Ionisation energy, maximum atomic spin moment, electron affinity and energy above the bulk in single layers

Here are 7 single layers, each with its ionisation energy, maximum atomic spin moment, electron affinity and energy above the bulk. None of these numbers is measured. They come from rVV10 calculations that I ran in the unnamed code.

```
crystal     ionisation energy (eV)  max. spin moment of an atom (μB)  electron affinity (eV)  energy above the bulk (J/m²)
CrSiTe3                       5.11                             3.002                    4.58                         0.367
MnPS3                         5.43                             4.267                    5.33                         0.327
MnSb2F12                      7.94                             4.145                    6.63                         0.263
CrH2O2                        2.84                             2.930                    2.62                         0.843
Cr2SiGeTe6                    5.10                             2.990                    4.69                         0.370
Nb3ReSe8                      5.47                             0.314                    5.42                         0.471
VMoO5                         5.91                             0.554                    5.82                         0.643
```

Crystals with a larger maximum atomic spin moment mostly turn out to have a lower energy above the bulk. The tendency does not hold for CrH2O2 compared with Nb3ReSe8. Although the maximum atomic spin moment of CrH2O2 is larger (2.930 μB against 0.314 μB), its energy above the bulk, 0.843 J/m², is higher than the 0.471 J/m² of Nb3ReSe8. Of all the crystals in the table, MnPS3 has the largest maximum atomic spin moment, 4.267 μB. The smallest maximum atomic spin moment, 0.314 μB, belongs to Nb3ReSe8.